This table gathers the distance to the site's neighbours and change in volume per atom of 11 point defects in crystals that contain silicon, all computed at the PBEsol level with Quantum ESPRESSO.

```
crystal,crystal structure,defect,mean distance to neighbours (Å),change in volume (%)
TaSiC2,P3m1,25% B,1.770,-4.10
Hg6Si2O7,C2/m,"Zn-doped, cell of 30 atoms",1.920,-0.58
Si3Ge3N8,R-3m,12.5% C,1.934,2.01
SiSnC2,P3m1,"Ga-doped, cell of 32 atoms",2.067,0.84
TaSi4C5,P3m1,"As-doped, cell of 40 atoms",2.310,2.78
Ca3SiO,Imma,25% N,2.315,1.20
Si4Ge3,R3m,12.5% P,2.323,-1.13
Si7Sn,R3m,14.3% Al,2.510,2.79
Ni2PtIrSi4,Pm,12.5% As,2.563,1.81
Ti5Si3,P6_3/mcm,8.33% Ge,2.718,0.33
Ti2Pd3Si2,R3m,25% Ge,2.825,0.81
```

In this table, the distance to the site's neighbours and the change in volume per atom show no clear relation to each other. Although their distances to the site's neighbours are almost equal (2.310 Å for As-doped TaSi4C5, 2.323 Å for Si4Ge3 with 12.5% P), the two differ markedly in change in volume per atom, at 2.78 % and -1.13 %. Among these crystals, Si7Sn with 14.3% Al has the largest change in volume per atom, at 2.79 %, and TaSiC2 with 25% B the smallest, at -4.10 %.